We report the electron affinity, mean nearest-neighbour distance and band gap of 16 films with (001) faces that contain oxygen. Each value was calculated with PBE, as implemented in VASP.

| crystal | crystal structure | film | electron affinity (eV) | mean nearest-neighbour distance (Å) | band gap (eV) |
|---|---|---|---|---|---|
| GeSnO4(001) | P2_1/c | 9.9 Å | 6.86 | 1.9031 | 0.689 |
| ZnSnO3(001) | C2/m | 15.3 Å | 6.09 | 1.9925 | 1.613 |
| AlGaO3(001) | C2/m | 11.2 Å | 5.62 | 1.8368 | 1.343 |
| Ag2CO3(001) | P2_1/m | 15.0 Å | 5.30 | 1.5889 | 0.795 |
| MgTa2O6(001) | P4_2/mnm | 18.5 Å | 4.73 | 1.9510 | 2.747 |
| SiO2(001) | P4_12_12 | 12.4 Å | 4.41 | 1.6040 | 3.676 |
| ZrTiO4(001) | P2/c | 10.3 Å | 3.86 | 1.9402 | 2.318 |
| NbAlO4(001) | C2/m | 12.4 Å | 3.57 | 1.8744 | 3.259 |
| Li2CrO3(001) | C2/c | 7.0 Å | 3.54 | 1.8136 | 0.335 |
| LaInO3(001) | Pnma | 11.5 Å | 3.42 | 2.2127 | 2.057 |
| YTaO4(001) | P2_1/c | 3.8 Å | 2.17 | 1.9520 | 3.954 |
| LaScO3(001) | Pnma | 5.7 Å | 2.03 | 2.1034 | 3.283 |
| HfO2(001) | rutile | 11.3 Å | 2.01 | 2.0167 | 3.455 |
| SrZrO3(001) | Pnma | 11.7 Å | 1.95 | 2.1315 | 3.766 |
| LaLuO3(001) | Pnma | 11.6 Å | 1.90 | 2.2121 | 3.100 |
| SrO(001) | rock salt | 7.8 Å | 1.26 | 2.5448 | 2.316 |

The mean nearest-neighbour distance mostly decreases as the electron affinity increases. The trend does not hold for ZnSnO3(001) and Li2CrO3(001). Although the electron affinity of ZnSnO3(001) is larger (6.09 eV compared with 3.54 eV), its mean nearest-neighbour distance is larger, at 1.9925 Å against 1.8136 Å.

GeSnO4(001) and SiO2(001) likewise do not follow the tendency. The electron affinity is larger for GeSnO4(001) (6.86 eV) than for SiO2(001) (4.41 eV), whereas the mean nearest-neighbour distance is larger for GeSnO4(001) (1.9031 Å) than for SiO2(001) (1.6040 Å). SrO(001) has the largest mean nearest-neighbour distance in the table, and Ag2CO3(001) has the smallest mean nearest-neighbour distance.